**Computed Poisson's ratio, effective electron mass and minimum optical phonon frequency for crystals of three elements**

All entries are calculated values: the Poisson's ratio, effective electron mass and minimum optical phonon frequency of 13 crystals of three elements, computed with PBEsol+D3 using SIESTA.

| crystal | structure | Poisson's ratio | electron mass (mₑ) | min. optical phonon at Γ (cm⁻¹) |
|---|---|---|---|---|
| LiZnAs | half-Heusler | 0.214 | 0.062 | 197.58 |
| Cd4Te3S | Pmm2 | 0.386 | 0.071 | 23.48 |
| ZnCdSe2 | P3m1 | 0.379 | 0.078 | 29.79 |
| Zn2TeSe | Pmn2_1 | 0.344 | 0.094 | 26.30 |
| Zn3Te2Se | P3m1 | 0.338 | 0.095 | 29.15 |
| Zn4TeSe3 | P-43m | 0.353 | 0.100 | 47.78 |
| Mg2TeSe | Pmn2_1 | 0.374 | 0.179 | 42.91 |
| LiAsI4 | C2/m | 0.255 | 0.363 | 54.60 |
| Rb3BrCl2 | P-3m1 | 0.289 | 0.399 | 49.93 |
| Ca2AsBr | R-3m | 0.243 | 0.405 | 82.73 |
| LiInS2 | R-3m | 0.209 | 0.448 | 157.47 |
| CaCdF4 | Pmmn | 0.337 | 0.539 | 93.52 |
| NaClO3 | P2_1/m | 0.298 | 2.093 | 52.50 |

With 0.386, Cd4Te3S has the highest Poisson's ratio of all entries, whereas the Poisson's ratio of LiInS2, 0.209, is the lowest. Minimum optical phonon frequency and Poisson's ratio are negatively correlated in this set: crystals whose minimum optical phonon frequency is higher mostly have a lower Poisson's ratio. The trend does not hold for ZnCdSe2 and Zn2TeSe. Although the minimum optical phonon frequency of ZnCdSe2, 29.79 cm⁻¹, is higher than that of Zn2TeSe, 26.30 cm⁻¹, the Poisson's ratio of ZnCdSe2 (0.379) is higher than that of Zn2TeSe (0.344). Zn4TeSe3 and Zn3Te2Se form another such case. With 47.78 cm⁻¹, Zn4TeSe3 has a higher minimum optical phonon frequency than Zn3Te2Se with 29.15 cm⁻¹, but its Poisson's ratio is higher, at 0.353 against 0.338. The 3 crystals that contain lithium have a mean Poisson's ratio of 0.226, compared with 0.334 for the others.